We look at the band gap, bulk modulus and transverse speed of sound of 10 crystals that contain lithium. The numbers are calculated, not measured. The method is r2SCAN, and the program is the unnamed code.

\begin{tabular}{lrrrr}
\hline
crystal & structure & band gap (eV) & bulk modulus (GPa) & transverse speed of sound (km/s) \\
\hline
Li2TaNbO6 & R-3 & 3.30 & 154 & 4.21 \\
Li8TiO6 & P6\_3cm & 4.63 & 79 & 4.75 \\
LiSc2Co & Heusler & 0.00 & 79 & 2.52 \\
LiIn3 & Cu3Au type & 0.00 & 40 & 1.41 \\
LiIn2BiS2 & I-4m2 & 0.00 & 37 & 1.75 \\
Li2In4Bi2SeS3 & C2 & 0.00 & 36 & 1.73 \\
LiIn2BiSeS & Imm2 & 0.00 & 35 & 1.71 \\
BaSrLi2Bi2 & P-3m1 & 0.90 & 30 & 2.05 \\
Li5Zr2 & R-3m & 0.00 & 25 & 2.25 \\
Li3NbS4 & P-43m & 3.12 & 12 & 1.96 \\
\hline
\end{tabular}

A higher transverse speed of sound usually means a larger band gap in this table. The link is a tendency, not an exact one. One exception is LiSc2Co against Li3NbS4. LiSc2Co has the higher transverse speed of sound (2.52 km/s against 1.96 km/s). Yet its band gap is smaller: 0.00 eV against 3.12 eV. Of all crystals in the table, Li8TiO6 has the highest transverse speed of sound, at 4.75 km/s. The lowest transverse speed of sound belongs to LiIn3, at 1.41 km/s.